Computed maximum atomic spin moment, longitudinal speed of sound, Poisson's ratio and bulk modulus of crystals of three elements

In the following table you will find 6 crystals of three elements together with their maximum atomic spin moment, longitudinal speed of sound, Poisson's ratio and bulk modulus. All of these numbers were calculated with PBEsol in the unnamed plane-wave code.

| crystal | structure | max. spin moment of an atom (μB) | longitudinal speed of sound (km/s) | Poisson's ratio | bulk modulus (GPa) |
|---|---|---|---|---|---|
| NbCo6Mo | P4/mmm | 0.95 | 6.51 | 0.29 | 254 |
| Ni3SO6 | R3 | 1.56 | 6.92 | 0.31 | 170 |
| In2CoNi | P4/mmm | 0.72 | 4.70 | 0.33 | 143 |
| MnNiSn | P6_3/mmc | 3.18 | 4.65 | 0.33 | 130 |
| GaFe6Ge2 | P-62m | 2.21 | 5.11 | 0.39 | 170 |
| V6AlSn | Pm-3 | 0.15 | 5.54 | 0.43 | 173 |

I find the highest bulk modulus for NbCo6Mo, 254 GPa, and the lowest for MnNiSn, 130 GPa. On the whole, the bulk modulus is higher where the longitudinal speed of sound is higher, though not in every case. The tendency does not hold for Ni3SO6 and V6AlSn. The longitudinal speed of sound of Ni3SO6 is 6.92 km/s and that of V6AlSn is 5.54 km/s, but the bulk modulus of Ni3SO6, 170 GPa, is lower than the 173 GPa of V6AlSn.